Defect formation energy and maximum shift of a host atom calculated for point defects in crystals that contain nitrogen

The table below gives the defect formation energy and maximum shift of a host atom of 20 point defects in crystals that contain nitrogen. All values were obtained from MACE-MPA-0+D3(BJ) calculations carried out in MACE 0.3.16.

```
crystal     crystal structure                                                                       defect  defect formation energy (eV)  max. shift of a host atom (Å)
Ge2SiN4                    Cc                                             N interstitial, cell of 29 atoms                         3.026                          0.972
GaInN2                   P3m1                                            In interstitial, cell of 37 atoms                         6.033                          0.939
AlN                  wurtzite   N interstitial, −0.5% biaxial strain in the (0001) plane, cell of 37 atoms                         3.922                          0.666
ScInN2                   P3m1                                             N interstitial, cell of 37 atoms                         1.667                          0.454
Na3BN2                 P2_1/c                                   Na vacancy (4-fold site), cell of 23 atoms                         1.343                          0.435
Si2Ge3SnN8                 Pm                                    N vacancy (site 4 of 8), cell of 27 atoms                         3.352                          0.405
SiGe5N8                    Pm                                            Cu interstitial, cell of 29 atoms                         1.916                          0.371
ScAlGa2N4               P-42m                                                 Al vacancy, cell of 31 atoms                         7.441                          0.342
HfTiN2Cl2                Pmm2                                    N vacancy (site 1 of 2), cell of 23 atoms                         2.361                          0.279
Al3BN4                  P-42m  Al-on-B antisite, +2.4% biaxial strain in the (001) plane, cell of 32 atoms                        −1.959                          0.229
Si2CN4                   Aea2                                             H interstitial, cell of 29 atoms                        −0.074                          0.226
Ge3N4                  P6_3/m                                    N vacancy (site 1 of 2), cell of 27 atoms                         2.187                          0.183
Sc3In2N5                 R-3m                                   Sc vacancy (site 2 of 2), cell of 29 atoms                         6.996                          0.164
Sc4InN5                  I4/m                                                 Sc vacancy, cell of 29 atoms                         8.276                          0.150
LaSc3N4                  Cmmm                                                 La vacancy, cell of 31 atoms                         6.006                          0.140
Th2SeN2                I4/mmm                                                  N vacancy, cell of 24 atoms                         3.524                          0.113
Sc3AlN4                  C2/m                            Al-on-Sc antisite (site 2 of 2), cell of 32 atoms                         1.995                          0.091
Al2GaN3                  P3m1                                    N vacancy (site 5 of 6), cell of 47 atoms                         5.613                          0.088
Si5GeN8                  R-3m                            Ge-on-Si antisite (6-fold site), cell of 28 atoms                         2.855                          0.069
Ga5As3N2                 Imm2                                            He interstitial, cell of 31 atoms                         0.299                          0.028
```

Values of the defect formation energy range from −1.959 eV for the Al-on-B antisite in Al3BN4 to 8.276 eV for the Sc vacancy in Sc4InN5. For the crystals in the table, the maximum shift of a host atom and the defect formation energy appear to be unrelated. Only neutral defects are considered, and atoms are taken from or returned to the pure elements.